## Crystals of space group I4_1/amd: Grüneisen parameter, linear thermal expansion coefficient at 300 K and birefringence

Below are 6 crystals of space group I4_1/amd with their Grüneisen parameter, linear thermal expansion coefficient at 300 K and birefringence. The values come from PBEsol calculations run in VASP.

| crystal | Grüneisen parameter at 300 K | linear thermal expansion at 300 K (×10⁻⁶/K) | birefringence, extraordinary less ordinary index |
|---|---|---|---|
| SrCu2O2 | 1.2 | 12.78 | -0.092 |
| YPO4 | 0.8 | 4.63 | 0.111 |
| ZrO2 | 0.3 | 1.19 | -0.048 |
| LuNbO4 | 0.7 | 3.57 | 0.158 |
| ScPO4 | 1.0 | 5.38 | 0.140 |
| YTaO4 | 0.6 | 3.35 | 0.136 |

Sorted by linear thermal expansion coefficient at 300 K, the crystals show no orderly pattern in their birefringences. LuNbO4 has the highest birefringence in the table, 0.158. The lowest birefringence belongs to SrCu2O2, at -0.092.